Calculations with r2SCAN in the unnamed code gave the change in volume per atom and maximum atomic spin moment of 15 point defects in crystals that contain cobalt. These values are collected in the table.

| crystal | crystal structure | defect | change in volume (%) | max. spin moment of an atom (μB) |
|---|---|---|---|---|
| FeCo2Si | Heusler | Sb-doped, cell of 32 atoms | 2.98 | 3.170 |
| CoSi | CsCl type | 6.25% Zn | 1.56 | 0.924 |
| MnCo2Ge | Heusler | Ni-doped, cell of 32 atoms | 0.51 | 3.322 |
| AlFeCo2 | Heusler | Sn-doped, cell of 32 atoms | 2.11 | 2.997 |
| CoRh | WC type | 12.5% Ni, +2% biaxial strain in the (0001) plane | -0.19 | 2.202 |
| Co | fcc | In-doped, cell of 27 atoms | 2.94 | 1.948 |
| FeCo2Ge | Heusler | Si-doped, cell of 32 atoms | -0.64 | 3.155 |
| NbAlCo2 | Heusler | Ge-doped, cell of 32 atoms | 0.05 | 1.241 |
| Al3FeCo4 | Im-3m | Mo-doped, cell of 32 atoms | 1.77 | 2.905 |
| TaAlCo2 | Heusler | Ir-doped, cell of 32 atoms | 1.35 | 1.254 |
| ZrCoF6 | Fm-3m | Sc-doped, cell of 32 atoms | -2.00 | 2.812 |
| Co3Rh | Cu3Au type | Au-doped, cell of 32 atoms | 0.91 | 2.098 |
| Mn2CoNi9 | P4/mmm | Mo-doped, cell of 48 atoms | 0.62 | 3.712 |
| MnGaCo2 | Heusler | Al-doped, cell of 32 atoms | -0.08 | 3.041 |
| CoPtO2 | R-3m | 25% Ni | 0.99 | 1.329 |

- Knowing the change in volume per atom of a crystal in this table says little about its maximum atomic spin moment.
- In change in volume per atom, Sb-doped FeCo2Si leads the table with 2.98 %. Sc-doped ZrCoF6 comes last with -2.00 %.
- Sb-doped FeCo2Si and In-doped Co have nearly the same change in volume per atom, 2.98 % and 2.94 %. Their maximum atomic spin moment differs clearly, 3.170 μB against 1.948 μB.